## Computed volume per atom and formation energy for a set of crystals that contain barium

The table below lists the volume per atom and formation energy of 17 crystals that contain barium, calculated with PBEsol in VASP. The mean atomic mass given in the table is not a calculated quantity. It follows directly from the chemical formula.

<table>
<tr><th>crystal</th><th>volume per atom (Å³)</th><th>formation energy (eV/atom)</th><th>mean atomic mass (u)</th></tr>
<tr><td>Ba5Bi3 (P6_3/mcm)</td><td>43.6</td><td>-0.9132</td><td>164.2</td></tr>
<tr><td>Ba2Bi (I4/mmm)</td><td>43.5</td><td>-0.8276</td><td>161.2</td></tr>
<tr><td>Ba3SrBiSb (Imm2)</td><td>41.7</td><td>-0.8426</td><td>138.4</td></tr>
<tr><td>Ba2ZrTe4 (I4/mmm)</td><td>37.4</td><td>-1.2961</td><td>125.2</td></tr>
<tr><td>BaSrHgBi2 (Ima2)</td><td>36.7</td><td>-0.7279</td><td>168.7</td></tr>
<tr><td>BaPI (Cc)</td><td>34.8</td><td>-0.8134</td><td>98.4</td></tr>
<tr><td>Ba5SeS4 (C2/m)</td><td>32.4</td><td>-2.1299</td><td>89.4</td></tr>
<tr><td>BaSrBi5Sb (P4/mmm)</td><td>31.4</td><td>-0.4960</td><td>174.0</td></tr>
<tr><td>Ba2CdSe3 (Pnma)</td><td>30.3</td><td>-1.5970</td><td>104.0</td></tr>
<tr><td>Ba4Co2P3Cl3 (C2/m)</td><td>28.0</td><td>-1.1496</td><td>72.2</td></tr>
<tr><td>BaAg4SbP (R3m)</td><td>22.0</td><td>-0.2979</td><td>103.1</td></tr>
<tr><td>BaMgC4 (Cmmm)</td><td>19.1</td><td>0.4454</td><td>34.9</td></tr>
<tr><td>Ba2YAg3O6 (P4/mmm)</td><td>16.8</td><td>-1.6718</td><td>65.3</td></tr>
<tr><td>Ba4ZrHfPb2O12 (I4/mmm)</td><td>15.1</td><td>-2.6064</td><td>71.3</td></tr>
<tr><td>BaNaCeSbO6 (F-43m)</td><td>14.8</td><td>-2.5011</td><td>51.8</td></tr>
<tr><td>Ba2TaInO6 (P4/mmm)</td><td>14.4</td><td>-2.7114</td><td>66.6</td></tr>
<tr><td>BaLa2Cu2O6 (I4/mmm)</td><td>13.8</td><td>-2.3283</td><td>58.0</td></tr>
</table>

Of all entries, Ba5Bi3 has the largest volume per atom and BaLa2Cu2O6 the smallest volume per atom, at 43.6 Å³ and 13.8 Å³ respectively. In the majority of cases, the crystals of higher mean atomic mass are also those of larger volume per atom.

BaSrBi5Sb and Ba3SrBiSb go against this tendency. BaSrBi5Sb has the higher mean atomic mass of the two (174.0 u against 138.4 u). Yet its volume per atom is smaller: 31.4 Å³ against 41.7 Å³. A comparison of Ba4Co2P3Cl3 and Ba4ZrHfPb2O12 shows that a nearly equal mean atomic mass (72.2 u, 71.3 u) can go with a clearly different volume per atom (28.0 Å³, 15.1 Å³). Averaged over the 5 crystals that contain oxygen, the volume per atom is 15.0 Å³. The remaining crystals average 33.4 Å³.